# Crystals of three elements, calculated bulk modulus, elastic constant C44 and band gap

The table lists the bulk modulus, elastic constant C44 and band gap of 10 crystals of three elements, calculated with r2SCAN in GPAW.

```
crystal,structure,bulk modulus (GPa),C44 (GPa),band gap (eV)
Mg4AsBr5,P-62m,31.29,17.59,2.44
Li2InNi,F-43m,61.43,48.88,0.00
NbCoRu2,P4/mmm,272.89,177.90,0.00
HgCdTe2,P4/mmm,52.77,18.02,0.00
HfZn3Ga3,R-3m,89.98,37.59,0.00
CsLiCl2,P4/nmm,20.56,3.75,5.94
BaTiS3,cubic perovskite,82.30,45.14,0.00
LiNi2Ge,Heusler,151.11,110.51,0.00
ZnIn2S4,P-42m,45.97,34.58,1.95
Li2AgSn,Heusler,43.54,44.84,0.00
```

The bulk modulus and the elastic constant C44 tend to increase together across the table. HgCdTe2 and Li2AgSn are one exception. HgCdTe2 has the higher bulk modulus of the two, 52.77 GPa compared with 43.54 GPa, while its elastic constant C44, 18.02 GPa, is lower than that of Li2AgSn, 44.84 GPa. The tendency is also not followed by HfZn3Ga3 relative to Li2InNi: with a higher bulk modulus (89.98 GPa as opposed to 61.43 GPa), HfZn3Ga3 has a lower elastic constant C44 (37.59 GPa as opposed to 48.88 GPa). The bulk modulus is highest for NbCoRu2, at 272.89 GPa, and lowest for CsLiCl2, at 20.56 GPa.